The table lists the effective electron mass and minimum direct gap of 8 crystals that contain aluminium, as calculated with r2SCAN in VASP. The crystal structures were relaxed beforehand with PBEsol.

```
crystal	structure	electron mass (mₑ)	minimum direct gap (eV)
Al6Sb5As	Pm	0.192	1.081
AlB2Sb2As	P3m1	0.330	1.493
Al2SiGeO7	Cm	0.455	4.408
Sc2AlInN4	R-3m	0.544	2.580
AlGa4As3P2	R3m	0.123	1.369
AlCuAsCl	R3m	0.240	1.547
Al2GaIn2N5	R3m	0.161	1.136
La2ScAlO6	P4/mmm	0.589	3.413
```

Crystals with a larger effective electron mass tend to have a larger minimum direct gap as well. This tendency is not followed by Al6Sb5As and AlGa4As3P2. Although Al6Sb5As has the larger effective electron mass (0.192 mₑ against 0.123 mₑ), its minimum direct gap is smaller (1.081 eV against 1.369 eV).